## Table of electron affinity, band gap and ionisation energy: films with (11-20) faces

Below are electron affinity, band gap and ionisation energy of 14 films with (11-20) faces, all computed with PBE+D3(BJ) in CP2K. All crystal structures had first been relaxed with PBEsol.

\begin{tabular}{lrrrrr}
\hline
crystal & crystal structure & film & electron affinity (eV) & band gap (eV) & ionisation energy (eV) \\
\hline
CuAgBr2(11-20) & R3m & 4.1 Å & 3.59 & 1.34 & 4.932 \\
MgZnO2(11-20) & R3m & 8.1 Å & 3.65 & 1.93 & 5.580 \\
Al3P2N(11-20) & P3m1 & 3.6 Å & 4.10 & 1.78 & 5.878 \\
CuCl(11-20) & wurtzite & 3.7 Å & 3.17 & 1.69 & 4.862 \\
MgZn2O3(11-20) & P3m1 & 9.7 Å & 4.05 & 1.63 & 5.689 \\
Zn2SeS(11-20) & R3m & 5.8 Å & 3.61 & 2.20 & 5.806 \\
ZnS(11-20) & wurtzite & 7.6 Å & 3.43 & 2.80 & 6.221 \\
Si2GeSnC2(11-20) & P3m1 & 3.5 Å & 4.20 & 0.57 & 4.774 \\
Al3AsP2(11-20) & P3m1 & 9.8 Å & 4.63 & 0.89 & 5.522 \\
In2SbAs(11-20) & R3m & 8.9 Å & 3.81 & 0.82 & 4.630 \\
LaZnAgAs2(11-20) & P3m1 & 4.3 Å & 2.88 & 0.97 & 3.851 \\
Al2Ga2InSb5(11-20) & R3m & 8.8 Å & 3.98 & 0.67 & 4.651 \\
SiC(11-20) & wurtzite & 6.2 Å, H-capped & 1.82 & 3.47 & 5.294 \\
Zn3HgS4(11-20) & P3m1 & 5.8 Å & 3.87 & 2.18 & 6.052 \\
\hline
\end{tabular}

The band gap is mostly larger where the ionisation energy is higher. Against this tendency, the ionisation energy of Al3P2N(11-20) exceeds that of SiC(11-20) (5.878 eV against 5.294 eV), while its band gap is smaller: 1.78 eV against 3.47 eV.

Another exception: Si2GeSnC2(11-20) has a higher ionisation energy than LaZnAgAs2(11-20) (4.774 eV against 3.851 eV) and still a smaller band gap (0.57 eV against 0.97 eV). Of all entries, SiC(11-20) has the largest band gap (3.47 eV) and Si2GeSnC2(11-20) the smallest (0.57 eV). The 3 entries that contain sulfur average 2.39 eV in band gap, against 1.43 eV for all other entries.